### Crystals that contain hafnium: shear modulus, elastic constant C12 and elastic constant C44

The table that follows gathers 17 crystals that contain hafnium together with their shear modulus, elastic constant C12 and elastic constant C44. The values are not measured but calculated, with PET-MAD-S 1.6 as implemented in UPET 0.3.1.

| crystal | shear modulus (GPa) | C12 (GPa) | C44 (GPa) |
|---|---|---|---|
| HfMoC2 (P4/mmm) | 133 | 260.67 | 101 |
| Hf4TaN5 (I4/mmm) | 110 | 231.76 | 62 |
| ZrHf2Nb2N5 (I4mm) | 106 | 218.52 | 55 |
| Hf4RuN5 (I4/mmm) | 61 | 210.64 | 9 |
| HfPt4Ge (P-6m2) | 30 | 199.52 | 18 |
| HfTi4CN4 (R3m) | 164 | 140.72 | 190 |
| Hf3MoC4 (R-3m) | 169 | 140.19 | 193 |
| HfTi2CN2 (P3m1) | 168 | 137.18 | 191 |
| Hf3N4 (I-43d) | 39 | 127.56 | 57 |
| HfTi4NbC6 (P3m1) | 180 | 124.36 | 190 |
| HfO2 (fluorite) | 117 | 112.24 | 71 |
| Zr3HfCN3 (R3m) | 143 | 104.32 | 168 |
| Ba3HfSn2O9 (P-3m1) | 104 | 86.85 | 107 |
| Hf3TaC4 (Pm-3m) | 170 | 84.16 | 140 |
| BaHfMoO6 (F-43m) | 103 | 80.12 | 78 |
| ScHfH4 (R-3m) | 60 | 67.09 | 54 |
| HfZnP2 (R3m) | 18 | 56.38 | 9 |

I find that shear modulus and elastic constant C44 tend to rise together: where the shear modulus is higher, the elastic constant C44 is usually higher as well. Consider HfO2 and Ba3HfSn2O9. The shear modulus is 117 GPa for HfO2 and 104 GPa for Ba3HfSn2O9, so HfO2 has the higher shear modulus. Its elastic constant C44, however, is lower: 71 GPa, as against 107 GPa. I have separated the 7 crystals that contain carbon from the rest. Their mean shear modulus is 161 GPa, against 75 GPa for the others. Of the crystals in the table, HfTi4NbC6 has the highest shear modulus, 180 GPa, and HfZnP2 the lowest, 18 GPa.